The table below lists the work function, density of states near the Fermi level and mean nearest-neighbour distance of 7 films with (010) faces, calculated with PBE in the unnamed code.

```
crystal	crystal structure	film	work function (eV)	DOS within 0.2 eV of the Fermi level (states/eV per atom)	mean nearest-neighbour distance (Å)
PdBi2(010)	C2/m	6.5 Å	4.1	0.515	2.8253
Ti3Ta2Mo5(010)	–	12 Å, Ta at the surface	4.8	1.124	2.6799
CoAgSn2(010)	Pmn2_1	13.8 Å	4.4	0.677	2.6578
Nb3WSi8(010)	Immm	8.1 Å	4.2	0.448	2.5455
Hf2TiCN2(010)	Imm2	4.5 Å	2.5	0.478	2.1681
ZrTi7N4(010)	Amm2	3.5 Å	3.7	0.882	2.0299
Nb2V2CN3(010)	Cm	7.6 Å	3.7	0.469	1.9815
```

As a rule, though with exceptions, a crystal whose mean nearest-neighbour distance is larger also has a larger work function. Not every pair follows it, however. For PdBi2(010) the mean nearest-neighbour distance is 2.8253 Å and for CoAgSn2(010) it is 2.6578 Å, so PdBi2(010) has the larger mean nearest-neighbour distance, but its work function of 4.1 eV is smaller than the 4.4 eV found for CoAgSn2(010).